Calculations with PET-OMAD-S in UPET 0.3.1 supply the bulk modulus and longitudinal speed of sound of 11 crystals of three elements, and these values make up the table below.

```
crystal	structure	bulk modulus (GPa)	longitudinal speed of sound (km/s)
CsRb3H4	Pm-3m	8	2.539
Ba4BiSb	P4/mmm	23	2.685
BaGe2Pb	C2/m	37	2.796
CaCd2Sb2	P-3m1	44	3.349
ZnCd3Se4	P-43m	54	3.734
La4Se3S	Pm-3m	74	3.898
LiIn2Pd	Heusler	78	3.694
ZnGaCu	Pmmm	89	4.346
Ti2SiGe	Immm	127	5.792
Zr2Nb4C3	P-3m1	162	5.663
TiSi3C4	P3m1	195	10.024
```

On the whole, crystals with a higher bulk modulus also have a higher longitudinal speed of sound. The tendency does not hold in every case. Compare LiIn2Pd and ZnCd3Se4: the former has the higher bulk modulus (78 GPa against 54 GPa), but its longitudinal speed of sound is lower (3.694 km/s against 3.734 km/s).